Density, formation energy, Fermi velocity and volume per atom of crystals of two elements

Calculations with SCAN in VASP gave the density, formation energy, Fermi velocity and volume per atom of the 7 crystals of two elements listed here.

```
crystal     structure  density (g/cm³)  formation energy (eV/atom)  mean Fermi velocity (×10⁵ m/s)  volume per atom (Å³)
VPd3       Cu3Au type            10.73                       -0.28                           2.456                 14.33
CuPt        NiAs type            14.62                        0.30                           2.912                 14.69
In2Ge    antifluorite             6.40                        0.08                           8.883                 26.13
TaPd             R-3m            14.91                       -0.14                           5.229                 16.00
Al2In       CdI2 type             4.81                        0.14                          13.691                 19.44
AgMo             Cmmm            10.57                        0.55                           5.866                 16.01
NbAg             Cmmm             9.57                        0.25                           5.766                 17.43
```

A higher density mostly went together with a lower Fermi velocity. Not every crystal followed this tendency. TaPd, with a density of 14.91 g/cm³, had a higher density than VPd3 (10.73 g/cm³), yet its Fermi velocity of 5.229 ×10⁵ m/s was higher than the 2.456 ×10⁵ m/s of VPd3.